Calculated volume per atom, density, density of states near the Fermi level and formation energy for crystals that contain scandium

This brief covers 19 crystals that contain scandium. For each, it gives volume per atom, density, density of states near the Fermi level and formation energy. The values come from PBEsol calculations run in VASP.

| crystal | structure | volume per atom (Å³) | density (g/cm³) | DOS within 0.2 eV of the Fermi level (states/eV per atom) | formation energy (eV/atom) |
|---|---|---|---|---|---|
| ScB4P5 | R3m | 13.22 | 3.053 | 0.345 | −0.3500 |
| Sc7V | P-6m2 | 22.23 | 3.415 | 1.840 | 0.1337 |
| Sc6SiSnB | P-6 | 19.44 | 4.057 | 1.525 | −0.4925 |
| Sc2ZnCuSi4 | P-4m2 | 15.24 | 4.511 | 0.444 | −0.4693 |
| Sc2Fe | I4/mcm | 17.80 | 4.532 | 1.041 | −0.0946 |
| BaSc2Zr | P-6m2 | 27.90 | 4.739 | 1.453 | 0.2533 |
| KScNb2O6 | P4/mmm | 12.75 | 4.766 | 0.497 | −2.4693 |
| ScNiO3 | P4mm | 10.46 | 4.813 | 0.294 | −1.9194 |
| SrCaScTcO6 | F-43m | 12.36 | 4.923 | 0.490 | −2.7088 |
| CaScAgN2 | R3m | 14.65 | 5.008 | 0.546 | −0.5947 |
| Sc6NiTe2 | P-62m | 20.93 | 5.144 | 1.276 | −0.7292 |
| ScGaCuO4 | R3m | 11.13 | 5.162 | 0.448 | −2.0956 |
| Sc2ZrAs2Se2 | Pmmm | 21.89 | 5.299 | 0.388 | −1.2755 |
| Li2ScTa | Pmm2 | 18.55 | 5.365 | 0.770 | 0.3886 |
| Sc4ZnGa2Ru | R-3m | 17.44 | 5.782 | 0.476 | −0.5943 |
| ScMn2Sb2 | P-3m1 | 21.22 | 6.235 | 0.786 | −0.1415 |
| ScFeGe | P-62m | 15.26 | 6.290 | 1.074 | −0.6094 |
| ScTaAl2 | Pmn2_1 | 18.35 | 6.332 | 0.630 | −0.1555 |
| ScPd | CsCl type | 17.43 | 7.210 | 0.672 | −0.8922 |

No crystal here exceeds Sc7V in density of states near the Fermi level, at 1.840 states/eV per atom. None falls below ScNiO3, at 0.294 states/eV per atom. The trend is positive. A larger volume per atom usually comes with a higher density of states near the Fermi level. Compare Sc2ZrAs2Se2 with ScFeGe. The volume per atom of Sc2ZrAs2Se2 is larger, at 21.89 Å³ against 15.26 Å³. The density of states near the Fermi level of Sc2ZrAs2Se2 is lower, at 0.388 states/eV per atom against 1.074 states/eV per atom. This breaks the trend. By volume per atom, Sc2ZnCuSi4 and ScFeGe are almost equal, at 15.24 Å³ and 15.26 Å³. By density of states near the Fermi level, they are not, at 0.444 states/eV per atom and 1.074 states/eV per atom.